The table lists the distance to the site's neighbours and change in volume per atom of 11 chlorine-doped crystals, calculated with r2SCAN in the unnamed code.

| crystal | crystal structure | defect | mean distance to neighbours (Å) | change in volume (%) |
|---|---|---|---|---|
| K6Si2O7 | P2_1/c | Cl-doped, cell of 30 atoms | 2.36 | 8.0 |
| MgZnO2 | P3m1 | Cl-doped, cell of 36 atoms | 2.39 | 4.4 |
| WC | Immm | Cl-doped, −1.5% biaxial strain in the (110) plane, cell of 32 atoms | 2.49 | 3.7 |
| CsOs2O6 | Fd-3m | Cl-doped, cell of 36 atoms | 2.44 | 2.4 |
| NbAlO4 | Pbcn | Cl-doped, cell of 48 atoms | 2.37 | 2.4 |
| Ti7WC4 | R3m | Cl-doped, cell of 24 atoms | 2.30 | 2.3 |
| TiC | rock salt | Cl-doped, cell of 54 atoms | 2.36 | 1.9 |
| CuAsS | Pnma | Cl-doped, cell of 24 atoms | 2.54 | 1.8 |
| HgSe | zinc blende | Cl-doped, cell of 32 atoms | 2.94 | 1.3 |
| PbSe2 | I4/mcm | Cl-doped, cell of 24 atoms | 2.96 | 0.4 |
| OsO3 | ReO3 type | Cl-doped, cell of 32 atoms | 2.30 | -1.5 |

The largest change in volume per atom in the table belongs to Cl-doped K6Si2O7 (8.0 %), the smallest to Cl-doped OsO3 (-1.5 %). No clear tendency links the change in volume per atom of these crystals to their distance to the site's neighbours.